Results for crystals of the NiAs type: lattice parameter c, volume per atom and formation energy

The table lists lattice parameter c, volume per atom and formation energy for 17 crystals of the NiAs type. All values were calculated with PBEsol in Quantum ESPRESSO.

\begin{tabular}{lrrr}
\hline
crystal & c (Å) & volume per atom (Å³) & formation energy (eV/atom) \\
\hline
InSb & 7.343 & 27.7 & 0.03 \\
HgS & 6.594 & 20.9 & 0.03 \\
MnSb & 5.490 & 19.1 & 0.00 \\
BeTe & 5.952 & 18.7 & 0.07 \\
ZnSe & 6.070 & 18.5 & -0.39 \\
CuSn & 4.982 & 18.3 & -0.07 \\
PdSe & 5.644 & 17.9 & -0.29 \\
PtGe & 5.358 & 16.9 & -0.46 \\
FeSb & 4.941 & 16.7 & -0.01 \\
TiSe & 6.754 & 16.5 & -1.21 \\
AlAg & 8.803 & 16.2 & -0.08 \\
NiAg & 8.688 & 13.6 & 0.29 \\
CuIr & 8.474 & 13.0 & 0.14 \\
InN & 5.631 & 12.9 & 0.30 \\
NbC & 5.301 & 11.0 & -0.54 \\
FeO & 5.426 & 9.4 & -0.91 \\
SiC & 4.735 & 8.3 & 0.43 \\
\hline
\end{tabular}

The lattice parameter c does not follow the formation energy in any clear way. The 3 crystals that contain selenium have a mean formation energy of -0.63 eV/atom. The rest average -0.06 eV/atom. At 0.43 eV/atom, the formation energy of SiC is the highest here. The formation energy of TiSe, -1.21 eV/atom, is the lowest.